The table that follows gathers 15 films with (0001) faces together with their work function and surface energy. The values are not measured but calculated, with PBE as implemented in VASP.

```
crystal	crystal structure	film	work function (eV)	surface energy (J/m²)
LiZn3(0001)	P6_3/mmc	4.4 Å	3.787	0.7
Te(0001)	P3_121	9.9 Å	4.485	0.3
NbSi2(0001)	P6_422	11.0 Å	4.074	2.3
GaRu3(0001)	P6_3/mmc	4.4 Å	4.807	1.6
Ag3As(0001)	P6_3/mmc	9.6 Å	4.488	0.6
Al(0001)	hcp	9.4 Å	4.029	0.8
LiMg2(0001)	P6_3/mmc	22.7 Å	3.838	0.7
WSn2(0001)	P6_222	5.0 Å	4.367	0.9
Mg3Au(0001)	P6_3/mmc	17.1 Å	3.296	0.9
Mg3Cd(0001)	P6_3/mmc	12.7 Å	3.843	0.6
Al3Cu2(0001)	P-3m1	15.2 Å	4.289	1.1
LiAg2(0001)	P-3m1	20.4 Å	3.971	0.6
Ir(0001)	hcp	20.0 Å	5.572	2.2
NbMo2(0001)	CdI2 type	5.6 Å	3.787	3.1
HfPd3(0001)	P6_3/mmc	11.6 Å	4.885	1.6
```

Of the crystals in the table, Ir(0001) has the largest work function, 5.572 eV, and Mg3Au(0001) the smallest, 3.296 eV. I can see no clear relation between work function and surface energy in this table. The 3 crystals that contain magnesium have a mean work function of 3.659 eV, the others one of 4.378 eV. The work function hardly distinguishes Mg3Cd(0001) from NbMo2(0001), being 3.843 eV and 3.787 eV respectively. Their surface energy does: 0.6 J/m² for Mg3Cd(0001), 3.1 J/m² for NbMo2(0001).